# Table of elastic constant C44 and minimum optical phonon frequency for crystals that contain nitrogen

This table holds calculated elastic constant C44 and minimum optical phonon frequency for 15 crystals that contain nitrogen, obtained with PBE in the unnamed code.

```
crystal	structure	C44 (GPa)	min. optical phonon at Γ (cm⁻¹)
YAlIn2N4	I4/mmm	135	-296
Cr3InN4	Pm-3m	124	-207
GaIn2Sb2N	P3m1	20	33
ScGa2N3	P6_3mc	51	53
Sn3N4	P6_3/m	33	55
Ga2In3N5	R3m	54	55
Y2ScGaN4	R-3m	73	65
YIn2N3	P-3m1	70	93
WMoN2	P3m1	51	95
Ti6NbN7	R-3m	204	100
SrCaNCl	R3m	27	105
YSc2AlN4	R3m	120	116
MgSnN2	R3m	45	123
MgGeN2	R3m	53	154
B2PN	P-4m2	237	410
```

The lowest minimum optical phonon frequency in the table belonged to YAlIn2N4 (-296 cm⁻¹), the highest to B2PN (410 cm⁻¹). Across the table, the minimum optical phonon frequency gave no clear indication of the elastic constant C44. Across the table, the 5 crystals that contain indium had a mean minimum optical phonon frequency of -64 cm⁻¹, and the others one of 128 cm⁻¹. Where the table showed a negative phonon frequency, this stood for an imaginary frequency, and the structure was therefore not stable in this form.